## Density and minimum optical phonon frequency across a set of crystals that contain barium

Using MACE-MPA-0 in MACE, density and minimum optical phonon frequency were calculated for 14 crystals that contain barium, and the table gives the results.

```
crystal             density (g/cm³)  min. optical phonon at Γ (cm⁻¹)
BaTeO4 (F-43m)                4.181                             -193
Ba2SbPO6 (Fm-3m)              6.279                             -191
BaCaPb2O6 (P4/mmm)            7.221                             -163
BaCu2PbO4 (Amm2)              6.870                             -145
Ba3SrHf2O8 (Amm2)             6.950                              -79
BaSrZrNbO6 (Pmmm)             5.778                              -64
BaNb2PbO6 (P4mm)              7.336                               35
Ba3Ga2O6 (I4/mmm)             6.079                               63
BaSrTa2O6 (Amm2)              8.173                               66
Ba3ZrHf2O9 (Cmmm)             7.385                               77
Ba2ZnSO6 (Fm-3m)              6.209                               81
Ba3ZrNb2O9 (P-3m1)            6.283                               81
BaSnSO6 (F-43m)               5.500                              114
Ba2TaFeO6 (Fm-3m)             7.281                              117
```

- With 117 cm⁻¹, Ba2TaFeO6 has the highest minimum optical phonon frequency in the table, while BaTeO4 has the lowest, -193 cm⁻¹.
- Here, knowing the density of a crystal says little about its minimum optical phonon frequency.
- The density hardly separates BaCaPb2O6 (7.221 g/cm³) from Ba2TaFeO6 (7.281 g/cm³). Their minimum optical phonon frequency, however, does: -163 cm⁻¹ for BaCaPb2O6 and 117 cm⁻¹ for Ba2TaFeO6.

Reading the table: each phonon frequency listed with a minus sign is imaginary. Where one appears, the structure is not stable as given. Caution: some of these crystals exist only on paper, and calculations like these cannot tell whether all of them can be made.